The table lists the maximum atomic spin moments of 16 crystals of three elements, calculated with rSCAN in VASP. Geometries come from an earlier relaxation with PBEsol. Mean atomic mass is taken from the formula, not from the calculations.

```
crystal   structure  max. spin moment of an atom (μB)  mean atomic mass (u)
MgMnTe2        P3m1                              4.41                    84
VWO4           Immm                              1.51                    50
Nb2MnCo3   P6_3/mmc                              2.31                    70
BaMnSb2      I4/mmm                              4.01                   109
PrCdAg2     Heusler                              2.12                   117
CrCdO2       P2_1/m                              3.32                    49
MnZnO2         P3m1                              4.44                    38
NbZn2Ni9     P4/mmm                              0.49                    63
Mn2InSb       P-6m2                              2.86                    87
CoSnO3          R32                              2.68                    45
HfCrSb2       P-3m1                              3.28                   119
LiCrTe2       P-3m1                              3.27                    79
CaHoPd2     Heusler                              3.63                   104
Li2MnF6       P-3m1                              2.80                    20
CoIrRu         P3m1                              1.86                   117
CoCu2Sn     Heusler                              1.46                    76
```

For MnZnO2 the maximum atomic spin moment is 4.44 μB, the largest maximum atomic spin moment listed. For NbZn2Ni9 it is 0.49 μB, the smallest maximum atomic spin moment listed. Across these crystals, the mean atomic mass does not follow the maximum atomic spin moment in any clear way.